### Computed distance to the site's neighbours, density of states near the Fermi level and change in volume per atom across point defects in crystals that contain palladium

The table below lists the distance to the site's neighbours, density of states near the Fermi level and change in volume per atom of 6 point defects in crystals that contain palladium, calculated with HSEsol in the unnamed plane-wave code.

```
crystal      crystal structure                      defect  mean distance to neighbours (Å)  DOS within 0.4 eV of the Fermi level (states/eV per atom)  change in volume (%)
Pd                         fcc   W-doped, cell of 27 atoms                           2.6814                                                      1.011                   0.0
ScInPdPt                 F-43m  Cd-doped, cell of 32 atoms                           2.8226                                                      0.378                  -0.1
Cu2AuPd6Sn3               Pmmm                      25% Ga                           2.7977                                                      0.318                   1.3
TaPd3                   I4/mmm  Ag-doped, cell of 36 atoms                           2.7744                                                      0.271                   0.4
Cu3Pd               Cu3Au type                     3.7% Au                           2.6550                                                      0.238                   1.4
Pd2Si                    P-62m  Ni-doped, cell of 27 atoms                           2.3082                                                      0.172                  -1.2
```

Of all entries, Cd-doped ScInPdPt has the largest distance to the site's neighbours at 2.8226 Å, while Ni-doped Pd2Si has the smallest at 2.3082 Å. As a general tendency, a higher density of states near the Fermi level goes with a larger distance to the site's neighbours in this table. One exception: W-doped Pd has the higher density of states near the Fermi level (1.011 states/eV per atom against 0.318 states/eV per atom for Cu2AuPd6Sn3 with 25% Ga), yet its distance to the site's neighbours (2.6814 Å) is smaller than that of Cu2AuPd6Sn3 with 25% Ga (2.7977 Å).